The values in this table come from LDA (VWN) calculations in FLEUR MaX-R8.1 and cover the Fermi velocity and maximum atomic spin moment of 8 crystals that contain chromium. Before these calculations, we relax all crystal structures with PBE.

| crystal | structure | mean Fermi velocity (×10⁵ m/s) | max. spin moment of an atom (μB) |
|---|---|---|---|
| CrNi3 | R-3m | 2.2 | 0.0 |
| CrWSiN | Pmm2 | 2.5 | 0.0 |
| NbCrSiC | P4/mmm | 3.2 | 1.5 |
| NbCrCN | R3m | 2.8 | 1.7 |
| CrN | rock salt | 2.2 | 1.9 |
| CrMoN2 | P4/mmm | 3.6 | 2.2 |
| ZrCrN2 | P4/mmm | 5.3 | 2.5 |
| CrTe | NiAs type | 3.6 | 3.5 |

Crystals with a higher Fermi velocity mostly have a larger maximum atomic spin moment as well. NbCrSiC departs from this tendency: its Fermi velocity is higher than that of CrN (3.2 ×10⁵ m/s against 2.2 ×10⁵ m/s), yet its maximum atomic spin moment is smaller (1.5 μB against 1.9 μB).